The table below lists the maximum shift of a host atom and outward shift of the neighbours of 8 point defects in crystals that contain tantalum, calculated with PET-MAD-S 1.6 in UPET 0.3.1.

| crystal | crystal structure | defect | max. shift of a host atom (Å) | mean outward shift of neighbours (Å) |
|---|---|---|---|---|
| TaW | CsCl type | Ta-on-W antisite, cell of 32 atoms | 0.031 | 0.03 |
| TiTaNbN3 | Pmm2 | Ta-on-Ti antisite, cell of 24 atoms | 0.025 | 0.00 |
| TaNbN2 | Pm | N vacancy (next to 5 Ta), cell of 23 atoms | 0.078 | -0.01 |
| TaNbC | C2/m | Ta-on-Nb antisite, +1.5% biaxial strain in the (11-20) plane, cell of 24 atoms | 0.012 | -0.01 |
| Ta5As4 | I4/m | As vacancy, cell of 26 atoms | 0.104 | -0.02 |
| ZrTa2Nb3N6 | Cm | N vacancy (next to 5 Nb and 1 Zr), cell of 35 atoms | 0.045 | -0.02 |
| TaSi2 | P6_222 | Si vacancy, cell of 26 atoms | 0.135 | -0.02 |
| TaW2MoN4 | P3m1 | W-on-Mo antisite, cell of 32 atoms | 0.102 | -0.02 |

The largest maximum shift of a host atom in the table is found for the Si vacancy in TaSi2 (0.135 Å), and the smallest maximum shift of a host atom for the Ta-on-Nb antisite in TaNbC (0.012 Å). A larger outward shift of the neighbours mostly goes together with a smaller maximum shift of a host atom in this table.

A counterexample is given by the Ta-on-W antisite in TaW and the Ta-on-Nb antisite in TaNbC. Although the Ta-on-W antisite in TaW has the larger outward shift of the neighbours (0.03 Å against -0.01 Å), a larger maximum shift of a host atom is obtained for it (0.031 Å against 0.012 Å). Of the crystals listed, 4 contain niobium. Their mean maximum shift of a host atom is 0.040 Å, against 0.093 Å for the remainder.